Films that contain cadmium and their calculated band gap, electron affinity and surface energy

For 13 films that contain cadmium, the band gap, electron affinity and surface energy given below were calculated at the LDA level using CP2K.

```
crystal             crystal structure    film  band gap (eV)  electron affinity (eV)  surface energy (J/m²)
ZnCdTe2(11-20)                   P3m1   4.4 Å           2.64                   3.080                    0.3
CdPbSeS(11-20)                    R3m   4.0 Å           1.61                   3.653                    0.3
CdAs(001)                        Pbca   8.0 Å           0.74                   4.021                    0.5
Zn3Cd2Se2S3(11-20)                R3m   7.9 Å           2.01                   4.066                    0.4
CdHgSeS(11-20)                    R3m   4.2 Å           1.56                   4.104                    0.3
ZnCd4Se2S3(100)                  Imm2   6.2 Å           1.70                   4.205                    0.5
CdSe(110)                 zinc blende   6.5 Å           1.45                   4.248                    0.5
CdBiS2Cl(001)                    Pnma  18.8 Å           0.82                   4.365                    0.6
CdSiN2(010)                    Pna2_1  13.3 Å           1.60                   4.395                    2.1
ZnCdSe2(010)                   Pmc2_1  14.4 Å           1.20                   4.410                    0.4
MgZn2CdO4(11-20)                 P3m1   6.5 Å           1.43                   4.745                    1.2
CdGeO3(11-20)                    R-3c   5.3 Å           1.28                   5.216                    0.9
CdS(10-10)                  NiAs type  13.2 Å           0.54                   5.371                    0.7
```

In terms of electron affinity, CdS(10-10) (5.371 eV) and ZnCdTe2(11-20) (3.080 eV) mark the two ends of the range. Surface energy and electron affinity broadly go together in this set, with a higher surface energy usually matched by a larger electron affinity. CdSiN2(010) and CdS(10-10) run against this tendency. The surface energy of CdSiN2(010) is higher (2.1 J/m² against 0.7 J/m²), yet its electron affinity is smaller (4.395 eV against 5.371 eV).